Calculated density of states near the Fermi level and lattice parameter a for crystals of space group P4mm that contain iridium

The table lists density of states near the Fermi level and lattice parameter a for 9 crystals of space group P4mm that contain iridium. All values were calculated with PBE in GPAW 26.7.0.

| crystal | DOS within 0.2 eV of the Fermi level (states/eV per atom) | a (Å) |
|---|---|---|
| NiAgIr2 | 1.1 | 2.74 |
| AlAgPtIr | 0.7 | 2.86 |
| IrRuSiGe | 0.5 | 2.93 |
| Al3NiAgIr | 0.3 | 2.93 |
| Al3CoNiIr | 0.4 | 2.95 |
| Al3NiPtIr | 0.3 | 2.96 |
| Al3NiIrRu | 0.3 | 3.01 |
| PtIr3Si4 | 0.6 | 3.32 |
| Pd3IrSi4 | 0.2 | 3.37 |

3.37 Å for Pd3IrSi4 is the largest lattice parameter a listed. The smallest is 2.74 Å, for NiAgIr2. Mostly, the density of states near the Fermi level is lower in crystals whose lattice parameter a is larger. Against the trend, PtIr3Si4 has a larger lattice parameter a than Al3NiAgIr, 3.32 Å against 2.93 Å, and a density of states near the Fermi level that is higher, 0.6 states/eV per atom against 0.3 states/eV per atom. Of the crystals listed, 3 contain silicon. For them the lattice parameter a averages 3.21 Å. The remaining crystals average 2.91 Å.